## Band gap and ionisation energy across a set of films with (0001) faces

Calculations with LDA in Quantum ESPRESSO provide the band gap and ionisation energy of the 12 films with (0001) faces gathered in the table below. Before these calculations were made, the structures had been relaxed with a different method, PBEsol.

| crystal | crystal structure | film | band gap (eV) | ionisation energy (eV) |
|---|---|---|---|---|
| SiO2(0001) | P3_221 | 12.7 Å | 3.690 | 8.6 |
| Ga2O3(0001) | R-3c | 9.0 Å | 2.867 | 7.2 |
| Al2O3(0001) | R-3c | 10.8 Å | 4.814 | 6.9 |
| YOF(0001) | R-3m | 6.3 Å | 4.686 | 6.7 |
| MgTiO3(0001) | – | 9 Å, Mg at the surface | 3.605 | 6.3 |
| Ge3N4(0001) | P6_3/m | 7.7 Å | 0.825 | 6.3 |
| Si3N4(0001) | P6_3/m | 7.3 Å | 1.891 | 6.1 |
| MgTi2SnO6(0001) | – | 9 Å, Sn at the surface | 2.835 | 6.1 |
| Ge15Sb2N18(0001) | – | 8 Å, Sb at the surface | 0.709 | 5.4 |
| Sb(0001) | R-3m | 3.7 Å | 0.895 | 5.3 |
| Ge(0001) | P6_3/mmc | 6.6 Å, H-capped | 0.599 | 4.7 |
| Na3Sb(0001) | P6_3/mmc | 14.2 Å | 0.480 | 3.0 |

- The band gap broadly follows the ionisation energy, so that crystals whose ionisation energy is higher tend to have a band gap that is larger too.
- The tendency does not hold everywhere. Compared with Al2O3(0001), SiO2(0001) has the higher ionisation energy (8.6 eV against 6.9 eV) but a band gap that is smaller, 3.690 eV against 4.814 eV.
- Ga2O3(0001) and YOF(0001) form another such case. The ionisation energy of Ga2O3(0001) (7.2 eV) is higher than that of YOF(0001) (6.7 eV), and still the band gap of Ga2O3(0001) is smaller, at 2.867 eV compared with 4.686 eV.
- Of the crystals listed, SiO2(0001) has the highest ionisation energy, 8.6 eV, and Na3Sb(0001) the lowest, at 3.0 eV.
- Among the 3 crystals that contain antimony, the ionisation energy is 4.6 eV on average, while the remaining crystals give a mean of 6.5 eV.